Here we look at 17 films with (11-20) faces that contain germanium. Their electron affinity and band gap were calculated in GPAW with PBEsol, and the table below shows the results.

```
crystal,crystal structure,film,electron affinity (eV),band gap (eV)
Ge(11-20),P6_3/mmc,"4.0 Å, H-capped",2.71,2.7
SiGe(11-20),P3m1,"5.9 Å, H-capped",3.27,1.4
SiGe3(11-20),P3m1,"7.9 Å, H-capped",3.32,1.4
Si2Ge(11-20),P3m1,"5.9 Å, H-capped",3.32,1.4
SiGe2(11-20),P3m1,"7.9 Å, H-capped",3.36,1.1
SiGeSn(11-20),P3m1,"6.2 Å, H-capped",3.37,1.3
Mg4SiGe(11-20),R-3m,4.5 Å,3.40,0.4
SiGe2Sn(11-20),R3m,"6.2 Å, H-capped",3.42,1.3
Mg3Zn5Ge2O10(11-20),–,"8 Å, Ge at the surface",3.56,2.2
Si3GeSn2(11-20),P3m1,"8.2 Å, H-capped",3.57,1.0
Ge5Sn(11-20),P3m1,"6.2 Å, H-capped",3.57,1.0
MgGeN2(11-20),P3m1,8.0 Å,4.17,0.8
BeGeAs2(11-20),P3m1,3.8 Å,4.20,1.4
Si2GeC(11-20),R3m,3.5 Å,4.22,0.8
MgTiAu2Ge2(11-20),R3m,4.3 Å,4.35,0.2
CdGeAsP(11-20),R3m,8.1 Å,4.66,0.2
ZnGeAsP(11-20),R3m,7.8 Å,4.72,0.4
```

On the whole, the band gap falls as the electron affinity rises: where the electron affinity is larger, the band gap is usually smaller. You can see an exception in BeGeAs2(11-20) and Mg4SiGe(11-20): BeGeAs2(11-20) has the larger electron affinity of the two, 4.20 eV compared with 3.40 eV, and still its band gap (1.4 eV) is larger than that of Mg4SiGe(11-20) (0.4 eV). You will find one more exception when you look at Mg3Zn5Ge2O10(11-20) and SiGe2(11-20): the electron affinity of Mg3Zn5Ge2O10(11-20) is larger, 3.56 eV against 3.36 eV, while its band gap is still larger, 2.2 eV compared with 1.1 eV. As for the electron affinity, the two ends of the range are marked by ZnGeAsP(11-20) with 4.72 eV and by Ge(11-20) with 2.71 eV.